# Volume per atom and density computed for a set of crystals of space group R3m

For 11 crystals of space group R3m, the volume per atom and density were calculated with PET-OMat-S using UPET 0.3.1, and the results are given below.

| crystal | volume per atom (Å³) | density (g/cm³) |
|---|---|---|
| TaNbW5Mo | 16.57 | 16.15 |
| HfNbCN | 11.66 | 10.59 |
| Ti3Co7Mo3 | 12.72 | 8.47 |
| ZrHf2GeO8 | 10.61 | 8.46 |
| TiBiO3 | 12.96 | 7.81 |
| ZrNbMoC2 | 13.34 | 7.57 |
| VInC2 | 14.11 | 5.58 |
| In4Sb3As | 34.80 | 5.37 |
| CrCuAsCl | 19.16 | 4.89 |
| AlIn3As2P2 | 26.45 | 4.58 |
| CaAlSbS | 30.99 | 2.96 |

The calculated volume per atom was largest for In4Sb3As (34.80 Å³) and smallest for ZrHf2GeO8 (10.61 Å³). Volume per atom and density tended to move in opposite directions: where the volume per atom was larger, the density was mostly lower. Against this tendency, the density of TaNbW5Mo (16.15 g/cm³) was higher than that of ZrHf2GeO8 (8.46 g/cm³), even though its volume per atom was larger (16.57 Å³ against 10.61 Å³). The mean atomic mass explained why TaNbW5Mo was denser than ZrHf2GeO8 in spite of its larger volume per atom. It was 161.13 u for TaNbW5Mo and only 54.07 u for ZrHf2GeO8. The 3 crystals that contain arsenic had a mean volume per atom of 26.80 Å³, the others one of 15.37 Å³. Whether each of these crystals can actually be made was not shown by the calculations. Some of them exist only on paper.